Results: defect formation energy, maximum shift of a host atom, outward shift of the neighbours and maximum gap near the Fermi level of point defects in crystals that contain silicon

All 10 point defects in crystals that contain silicon in the table were calculated in GPAW 26.7.0 with PBE, and the defect formation energy, maximum shift of a host atom, outward shift of the neighbours and maximum gap near the Fermi level given are the resulting values.

```
crystal,crystal structure,defect,defect formation energy (eV),max. shift of a host atom (Å),mean outward shift of neighbours (Å),max. gap near the Fermi level (eV)
Si13Ge3,Pm,"Ge-on-Si antisite (site 12 of 13), cell of 32 atoms",-0.04,0.04,0.0,0.56
TiSiC2,P3m1,"C-on-Si antisite (site 2 of 2), cell of 32 atoms",4.63,0.21,-0.2,0.84
SiC,P6_3mc,"Si vacancy (site 1 of 2), cell of 31 atoms",6.36,0.26,0.2,0.76
Si3Ge3N8,Imm2,"Si-on-Ge antisite (4-fold site), cell of 28 atoms",-1.85,0.08,-0.1,1.91
Si2GeN4,I-42d,"Ge-on-Si antisite, cell of 28 atoms",2.38,0.10,0.1,2.96
SiGe,C2/m,"Ge-on-Si antisite (site 1 of 3), cell of 36 atoms",-0.03,0.05,0.0,0.53
GeSiC2,R3m,"Si-on-C antisite (site 2 of 2), cell of 28 atoms",1.09,0.28,0.3,0.38
SiPbC2,P-4m2,"Pb-on-Si antisite, cell of 32 atoms",3.04,0.31,0.3,0.95
Si7Ge3,C2,"Ge-on-Si antisite (site 3 of 4), cell of 30 atoms",0.04,0.05,0.0,0.60
Zr2SiGeO8,I-4,"O vacancy (next to 1 Si), cell of 23 atoms",5.52,0.21,-0.2,1.96
```

Of all the entries, the Si vacancy in SiC comes out with the highest defect formation energy (6.36 eV) and the Si-on-Ge antisite in Si3Ge3N8 with the lowest defect formation energy (-1.85 eV). Crystals with a higher defect formation energy mostly show a larger maximum shift of a host atom as well, with some exceptions. One exception is the C-on-Si antisite in TiSiC2 against the Si-on-C antisite in GeSiC2: the C-on-Si antisite in TiSiC2 has the higher defect formation energy (4.63 eV against 1.09 eV), yet its maximum shift of a host atom is smaller, at 0.21 Å compared with 0.28 Å. Another counter-example: although the Si vacancy in SiC has a higher defect formation energy than the Pb-on-Si antisite in SiPbC2 (6.36 eV and 3.04 eV respectively), its maximum shift of a host atom is smaller, at 0.26 Å compared with 0.31 Å. Of the crystals in the table, 7 contain germanium. Their mean defect formation energy is 1.02 eV, while that of the others is 4.68 eV. These are neutral defects. Their energies assume that atoms are exchanged with the pure elements.